For 9 lithium interstitials in crystals that contain tin, the maximum shift of a host atom and defect formation energy were computed with MACE using MACE-MPA-0. The values are collected in the table below.

```
crystal    crystal structure                                                                      defect  max. shift of a host atom (Å)  defect formation energy (eV)
SnO2                I4_1/amd                                           Li interstitial, cell of 31 atoms                          0.138                          −1.4
SiGeSn2O8               Cmm2                                           Li interstitial, cell of 25 atoms                          0.142                          −1.0
Si3Sn                  P-4m2  Li interstitial, +1.6% biaxial strain in the (001) plane, cell of 33 atoms                          0.065                          −0.3
SnSiO4                  Cmmm                                           Li interstitial, cell of 25 atoms                          0.194                          −0.2
BaSnO3      cubic perovskite                                           Li interstitial, cell of 36 atoms                          0.391                          −0.1
Ge3Sn3N8                 P-6                                           Li interstitial, cell of 29 atoms                          0.177                          −1.1
KSnAs                 P6_3mc                                           Li interstitial, cell of 25 atoms                          0.180                           0.2
MgCdSn2O6                 R3                                           Li interstitial, cell of 41 atoms                          0.280                          −1.2
Si5Ge5Sn4                 Cm                                           Li interstitial, cell of 29 atoms                          0.092                          −0.2
```

At the upper end of the maximum shift of a host atom values stands the Li interstitial in BaSnO3 with 0.391 Å. The lower end is held by the Li interstitial in Si3Sn, with 0.065 Å. The defect formation energy gives little indication of the maximum shift of a host atom here. A mean maximum shift of a host atom of 0.123 Å holds for the 4 crystals that contain silicon, and one of 0.233 Å for all other entries.